## A table of volume per atom and minimum direct gap for crystals that contain germanium

For this exercise we took 18 crystals that contain germanium and calculated their volume per atom and minimum direct gap with PBEsol, using Quantum ESPRESSO. The results are in the table. The mean atomic mass depended only on the formula, so it was not part of the calculated results.

```
crystal              volume per atom (Å³)  minimum direct gap (eV)  mean atomic mass (u)
Zr2SiGeO8 (I-4m2)                  11.331                      4.9                  34.3
Y2SiGeO7 (C2/m)                    13.483                      4.5                  35.5
ZrHfGe2O8 (I-4m2)                  11.661                      4.3                  45.2
ZrSi2GeO8 (I-42m)                   9.607                      3.5                  29.0
LiGePO4 (I-4)                      13.495                      3.0                  24.9
ZrGeO3 (Amm2)                      13.992                      3.0                  42.4
Si2GeSnO8 (P3m1)                   20.352                      2.6                  31.3
TiGeO4 (P-4m2)                      9.667                      2.1                  30.7
Ti2GePbO6 (P4/mmm)                 11.682                      1.8                  47.2
CsGeI2Br (Pmmm)                    37.383                      1.7                 107.8
ScTaGe2O6 (Fm-3m)                  12.658                      1.7                  46.7
ZnAl2GeN4 (Pm)                     10.944                      1.5                  31.0
ZrHfGe2O8 (Amm2)                   10.497                      1.1                  45.2
CaCu2GeSe2S2 (C2)                  21.547                      1.0                  57.7
GeSn3O8 (R-3)                      10.533                      0.9                  46.4
CsTlGe2Cl6 (P4/mmm)                27.684                      0.5                  69.5
Ge2PbTe2Se (P3m1)                  26.888                      0.5                 114.4
SiGe3 (P3m1)                       21.961                      0.2                  61.5
```

Next we compared the volume per atom with the mean atomic mass. Crystals with a larger volume per atom mostly had a higher mean atomic mass as well, though not in every case. The trend breaks for LiGePO4 and ZrHfGe2O8 (Amm2). Although the volume per atom of LiGePO4 is larger (13.495 Å³, compared with 10.497 Å³ for ZrHfGe2O8 (Amm2)), the mean atomic mass of LiGePO4 is lower (24.9 u, compared with 45.2 u).